The table below holds the longitudinal speed of sound and density of 13 crystals of space group C2/m that contain nitrogen. All values were calculated with SevenNet-l3i5 in SevenNet.

| crystal | longitudinal speed of sound (km/s) | density (g/cm³) |
|---|---|---|
| Ti7NbN8 | 9.12 | 5.7 |
| Zr2Ti3N5 | 8.52 | 6.1 |
| Zr7NbN8 | 7.49 | 7.2 |
| Ga3AlN4 | 7.38 | 6.4 |
| Sc4In3N7 | 7.29 | 6.0 |
| AlGa6N7 | 7.18 | 6.7 |
| Y6AlN7 | 7.14 | 5.5 |
| ZrTi2TaN4 | 7.07 | 8.4 |
| Y6GaInN8 | 6.70 | 6.2 |
| TiTa2Nb2N5 | 5.93 | 10.3 |
| Hf3SiGe2N8 | 5.92 | 8.4 |
| Hf7NbN8 | 5.67 | 13.0 |
| Hf5S2N5 | 5.05 | 9.8 |

Of the crystals listed, Hf7NbN8 has the highest density, at 13.0 g/cm³, and Y6AlN7 the lowest density, at 5.5 g/cm³. On the whole, the longitudinal speed of sound falls as the density rises, though not in every case. The tendency does not hold for Zr7NbN8 and Y6AlN7: the density of Zr7NbN8 is higher (7.2 g/cm³ against 5.5 g/cm³), but its longitudinal speed of sound, 7.49 km/s, is higher than that of Y6AlN7, 7.14 km/s. The comparison of AlGa6N7 with Y6GaInN8 runs counter to the tendency as well: a higher density, 6.7 g/cm³ as opposed to 6.2 g/cm³, goes with a longitudinal speed of sound that is higher, 7.18 km/s as opposed to 6.70 km/s. Among the crystals, 3 contain hafnium. Their mean density is 10.4 g/cm³, that of the others 6.9 g/cm³. These calculations say nothing about whether all the crystals can be made. Some of them exist only on paper.